Set: 7 crystals that contain palladium. Quantities: elastic constant C11 and mean nearest-neighbour distance. Source: PET-OMat-S calculations in UPET. The mean atomic mass was not computed in these runs. It is set by the composition.

```
crystal	structure	C11 (GPa)	mean atomic mass (u)	mean nearest-neighbour distance (Å)
LiMgCdPd	F-43m	74	63	2.824
InAgAuPd	P3m1	91	132	2.805
InPd4	P-6m2	144	108	2.772
PdMoSi	half-Heusler	111	77	2.560
Fe2Co2Pd3	I4mm	240	78	2.557
Co2PdRu	P4/mmm	160	81	2.545
Ag2PdH4	I4/mmm	120	47	1.867
```

The elastic constant C11 spans from 74 GPa for LiMgCdPd to 240 GPa for Fe2Co2Pd3. A larger mean nearest-neighbour distance usually goes with a lower elastic constant C11 in this table. The trend fails for Fe2Co2Pd3 against Ag2PdH4. Mean nearest-neighbour distance: 2.557 Å and 1.867 Å. Elastic constant C11: 240 GPa and 120 GPa. The elastic constant C11 of Fe2Co2Pd3 is higher despite the larger mean nearest-neighbour distance.